Crystals of space group P-6m2, computed basal-plane Drude plasma energy, density and product of resistivity and mean free path

Calculations with r2SCAN in the unnamed plane-wave code gave basal-plane Drude plasma energy, density and product of resistivity and mean free path for 13 crystals of space group P-6m2. The results are listed below.

```
crystal  basal-plane Drude plasma energy (eV)  density (g/cm³)  resistivity × mean free path (×10⁻¹⁶ Ω m²)
IrRu5                                    8.36             14.2                                        5.05
WMoN2                                    7.34             12.8                                        5.60
IrMo3                                    6.89             13.0                                        6.66
Ir3Mo                                    7.48             19.3                                        6.71
TiCu2Mo                                  5.53              8.1                                        7.95
VRuGe                                    4.62              8.9                                        8.94
TaSiC2                                   6.22              8.2                                        8.96
TiTaCu2                                  4.32             10.0                                        9.34
NbRuGe                                   4.80              9.6                                       10.34
TaNbSi2                                  4.13              6.6                                       10.68
InCuAu2                                  6.59             13.5                                       12.21
AuPd2Sn                                  4.66             12.1                                       16.25
W2P3                                     3.58              9.8                                       26.17
```

The density is highest for Ir3Mo (19.3 g/cm³) and lowest for TaNbSi2 (6.6 g/cm³). A higher basal-plane Drude plasma energy mostly goes with a higher density. TiCu2Mo does not follow this. Its basal-plane Drude plasma energy is higher than that of TiTaCu2, 5.53 eV against 4.32 eV. Yet its density is lower: 8.1 g/cm³ against 10.0 g/cm³. For the 3 crystals that contain iridium, the density averages 15.5 g/cm³. For the remaining crystals it averages 10.0 g/cm³. The basal-plane Drude plasma energy is almost equal for WMoN2 (7.34 eV) and Ir3Mo (7.48 eV). The density is not: 12.8 g/cm³ for WMoN2, 19.3 g/cm³ for Ir3Mo.